**Computed Poisson's ratio and elastic constant C33 for a set of crystals of space group P-3m1**

For 9 crystals of space group P-3m1, the Poisson's ratio and elastic constant C33 were calculated with SevenNet-0+D3(BJ). The program used was SevenNet. The table below shows the results. Only the mean atomic mass does not come from the calculations. It is computed from the formula.

<table>
<tr><th>crystal</th><th>Poisson's ratio</th><th>C33 (GPa)</th><th>mean atomic mass (u)</th></tr>
<tr><td>In2TeSe</td><td>0.385</td><td>48.7</td><td>109.1</td></tr>
<tr><td>Zr2TiVS8</td><td>0.263</td><td>50.9</td><td>44.8</td></tr>
<tr><td>BaMgAg2P2O8</td><td>0.343</td><td>130.7</td><td>40.5</td></tr>
<tr><td>AlGa2InO6</td><td>0.341</td><td>291.0</td><td>37.7</td></tr>
<tr><td>K3NaTe2O8</td><td>0.321</td><td>85.2</td><td>37.4</td></tr>
<tr><td>Rb2BaMgP2O8</td><td>0.297</td><td>139.8</td><td>37.3</td></tr>
<tr><td>K3NaSe2O8</td><td>0.269</td><td>79.2</td><td>30.4</td></tr>
<tr><td>K3NaS2O8</td><td>0.260</td><td>77.3</td><td>23.7</td></tr>
<tr><td>MgB2F8</td><td>0.205</td><td>17.0</td><td>18.0</td></tr>
</table>

In2TeSe has the highest Poisson's ratio, 0.385. MgB2F8 has the lowest, 0.205. As a rule of thumb for this table, the higher the Poisson's ratio, the higher the mean atomic mass. Not every pair of crystals follows it. The tendency does not hold for K3NaTe2O8 and Zr2TiVS8. For K3NaTe2O8, the Poisson's ratio is 0.321 and the mean atomic mass is 37.4 u. For Zr2TiVS8, they are 0.263 and 44.8 u. So K3NaTe2O8 has the higher Poisson's ratio but the lower mean atomic mass. Consider the series K3NaS2O8 0.260, K3NaSe2O8 0.269, K3NaTe2O8 0.321. One element is replaced by the next one down the same group, and each time the Poisson's ratio increases. Some of these crystals exist only on paper. Calculations like these do not show which of them can be made.